**Films that contain gold compared by surface energy and mean nearest-neighbour distance**

For 10 films that contain gold, the surface energy and mean nearest-neighbour distance were calculated with PET-OMAD-S in UPET 0.3.1, and the results are collected below.

\begin{tabular}{lrrrr}
\hline
crystal & crystal structure & film & surface energy (J/m²) & mean nearest-neighbour distance (Å) \\
\hline
Ca2Au2Pb(100) & P4/mbm & 7.8 Å & 0.8 & 2.943 \\
AgAu3(111) & Cu3Au type & 7.0 Å & 1.0 & 2.870 \\
InAu3(100) & I4/mmm & 4.1 Å & 1.0 & 2.833 \\
YAuSn(110) & half-Heusler & 7.0 Å & 1.3 & 2.814 \\
AuRhPb4(100) & I422 & 7.1 Å & 0.4 & 2.765 \\
AuPd(11-20) & R-3m & 9.8 Å & 1.6 & 2.735 \\
YAuGe(11-20) & P6\_3mc & 4.5 Å & 1.3 & 2.708 \\
Au2SnTe3(100) & Imm2 & 4.6 Å & 0.2 & 2.670 \\
AgAu2Pt3(010) & Amm2 & 5.5 Å & 1.5 & 2.641 \\
Ga2Au(111) & antifluorite & 3.5 Å & 0.6 & 2.562 \\
\hline
\end{tabular}

Among these crystals, Ga2Au(111) has the smallest mean nearest-neighbour distance, 2.562 Å, and Ca2Au2Pb(100) the largest, 2.943 Å. In this table, the mean nearest-neighbour distance and the surface energy show no clear relation to each other.